### Crystals of space group Pm that contain nitrogen: Poisson's ratio and mean nearest-neighbour distance

For 19 crystals of space group Pm that contain nitrogen, the Poisson's ratio and mean nearest-neighbour distance given below were calculated at the MACE-MPA-0 level using MACE.

```
crystal      Poisson's ratio  mean nearest-neighbour distance (Å)
AlGaPN                 0.279                               2.0573
ScAl2GaN4              0.285                               1.9293
ScAl2InN4              0.298                               1.9588
ZrTiMoN3               0.319                               2.1086
Si2Ge3SnN8             0.320                               1.8073
Hf2GeN4                0.321                               1.9567
Al6As4PN               0.322                               2.2780
Sc2GaAsN4              0.322                               1.9575
Hf3Nb2Cr3N8            0.323                               2.1341
TiTaWN3                0.324                               2.1516
Si3Ge2PbN8             0.329                               1.8065
ZrSi3GeSnN8            0.330                               1.8223
Al2GaInP2N2            0.331                               2.0861
Y2GaInN4               0.332                               2.1227
Si3Sn3N8               0.332                               1.8226
GaInAsN                0.336                               2.1898
HfSi3Ge2N8             0.350                               1.7853
ZrSi3Ge2N8             0.389                               1.7900
Zr3Si3N8               0.394                               1.8351
```

Of all entries, the Poisson's ratio is highest for Zr3Si3N8, at 0.394, and lowest for AlGaPN, at 0.279. Within this set, the mean nearest-neighbour distance shows no consistent dependence on the Poisson's ratio. Averaged over the 4 crystals that contain zirconium, the Poisson's ratio is 0.358. For the remaining crystals the mean is 0.320. Not all of the crystals considered here are necessarily obtainable, as calculations of this kind cannot show this. Some exist only as computed structures.